The distance to the site's neighbours, change in volume per atom and substitution energy shown below were not measured but calculated, with PET-MAD-S 1.6+D3(BJ) in UPET 0.3.1, for 10 point defects in crystals that contain zirconium.

| crystal | crystal structure | defect | mean distance to neighbours (Å) | change in volume (%) | substitution energy (eV) |
|---|---|---|---|---|---|
| Zr3Se4S2 | R3 | As-doped, cell of 36 atoms | 2.6284 | -0.2 | 2.5 |
| Ba2SrZr3O9 | P4/mmm | La-doped, cell of 30 atoms | 2.8794 | -0.6 | 0.4 |
| ZrSeS | C2/m | Br-doped, cell of 36 atoms | 2.8403 | 1.0 | -0.4 |
| ZrHfS4 | P2/m | Cl-doped, +2% biaxial strain in the (100) plane, cell of 24 atoms | 2.7239 | 0.3 | -0.8 |
| Zr2Sn2Se5S3 | Cm | As-doped, cell of 24 atoms | 2.6815 | 0.2 | 1.8 |
| Zr2TiSe4S2 | P3m1 | Nb-doped, cell of 36 atoms | 2.6043 | -1.4 | 1.8 |
| ZrHfSeS3 | P3m1 | Cl-doped, cell of 24 atoms | 2.6813 | -0.9 | -1.1 |
| ZrHfSe2S2 | P-3m1 | As-doped, cell of 24 atoms | 2.6240 | -1.0 | 2.2 |
| Zr2HfSe6 | C2/m | Ta-doped, cell of 36 atoms | 2.5937 | -1.0 | 2.0 |
| Zr2HfSe4S2 | P3m1 | As-doped, cell of 36 atoms | 2.6470 | -0.9 | 2.2 |

Of all the crystals listed, Br-doped ZrSeS has the largest change in volume per atom (1.0 %) and Nb-doped Zr2TiSe4S2 the smallest (-1.4 %). As a rule of thumb for this table, a larger change in volume per atom mostly comes with a larger distance to the site's neighbours, even if not every pair of crystals follows it. We should not expect the rule to hold for every pair. For As-doped Zr3Se4S2 and Cl-doped ZrHfSeS3, the change in volume per atom values are -0.2 % and -0.9 %, so As-doped Zr3Se4S2 has the larger one, but the distance to the site's neighbours values are 2.6284 Å and 2.6813 Å, and the distance to the site's neighbours of As-doped Zr3Se4S2 is smaller. The defects considered are neutral, and each energy is given for atoms that are exchanged with the pure elements.